## Calculated defect formation energy and maximum shift of a host atom for strontium vacancies

Each of the 9 strontium vacancies in the table was calculated with SevenNet-l3i5 in SevenNet, and the columns give the defect formation energy and maximum shift of a host atom that came out.

| crystal | crystal structure | defect | defect formation energy (eV) | max. shift of a host atom (Å) |
|---|---|---|---|---|
| Sr3Ti2O7 | I4/mmm | Sr vacancy (12-fold site), cell of 23 atoms | 8.53 | 0.071 |
| BaSrTi2O6 | R3m | Sr vacancy, cell of 39 atoms | 8.23 | 0.121 |
| SrTiO3 | Amm2 | Sr vacancy, cell of 39 atoms | 8.20 | 0.130 |
| SrSe2 | I4/mcm | Sr vacancy, cell of 23 atoms | 0.41 | 0.163 |
| Sr2ZrTiO6 | I4/m | Sr vacancy, cell of 29 atoms | 8.25 | 0.272 |
| SrPt2 | cubic Laves | Sr vacancy, cell of 23 atoms | −0.17 | 0.279 |
| Sr2NbRuO6 | I4/m | Sr vacancy, cell of 29 atoms | 4.66 | 0.303 |
| SrF2 | fluorite | Sr vacancy, cell of 23 atoms | 1.88 | 0.304 |
| Sr3P2 | P-3m1 | Sr vacancy (12-fold site), cell of 29 atoms | −0.37 | 0.476 |

There is a tendency in the table: a higher defect formation energy mostly comes with a smaller maximum shift of a host atom. The tendency does not hold for the Sr vacancy in Sr2ZrTiO6 and the Sr vacancy in SrTiO3. The defect formation energy of the Sr vacancy in Sr2ZrTiO6 is higher, 8.25 eV compared with 8.20 eV, but its maximum shift of a host atom, 0.272 Å, is larger than that of the Sr vacancy in SrTiO3, 0.130 Å. For the 4 crystals that contain titanium, the maximum shift of a host atom averages 0.148 Å, compared with 0.305 Å for all the others.

The defect energies are for neutral defects, with atoms exchanged with the pure elements.